## Calculated change in volume per atom, distance to the site's neighbours and maximum gap near the Fermi level of point defects in crystals that contain aluminium

Listed below are 8 point defects in crystals that contain aluminium together with their change in volume per atom, distance to the site's neighbours and maximum gap near the Fermi level. These quantities were computed at the PBEsol level, and the unnamed code was used for all calculations.

| crystal | crystal structure | defect | change in volume (%) | mean distance to neighbours (Å) | max. gap near the Fermi level (eV) |
|---|---|---|---|---|---|
| Al3SbAsP | Cm | Te-doped, cell of 36 atoms | -0.386 | 2.715 | 0.824 |
| Al2AsP | Pm | Bi-doped, cell of 48 atoms | 1.383 | 2.633 | 0.951 |
| AlAgS2 | P3m1 | 12.5% Te | 6.133 | 2.624 | 1.079 |
| Al4In3As7 | R3m | P-doped, cell of 42 atoms | -0.512 | 2.427 | 0.640 |
| Al2GaInN4 | Cm | S-doped, cell of 32 atoms | 4.481 | 2.293 | 1.442 |
| MgAl2O4 | Cmcm | 6.25% S | 7.209 | 2.218 | 3.825 |
| LaAlO3 | R-3c | 7.14% Pb | 3.767 | 2.186 | 2.607 |
| AlN | wurtzite | 4.17% C | 0.720 | 1.958 | 3.368 |

Of all entries, Te-doped Al3SbAsP shows the largest distance to the site's neighbours (2.715 Å) and AlN with 4.17% C the smallest (1.958 Å). In most cases, the maximum gap near the Fermi level is smaller where the distance to the site's neighbours is larger. An exception is found for Bi-doped Al2AsP and P-doped Al4In3As7. The distance to the site's neighbours of Bi-doped Al2AsP is larger (2.633 Å against 2.427 Å), yet its maximum gap near the Fermi level is larger (0.951 eV against 0.640 eV). The 3 crystals that contain arsenic have a mean distance to the site's neighbours of 2.592 Å, compared with 2.256 Å for the others.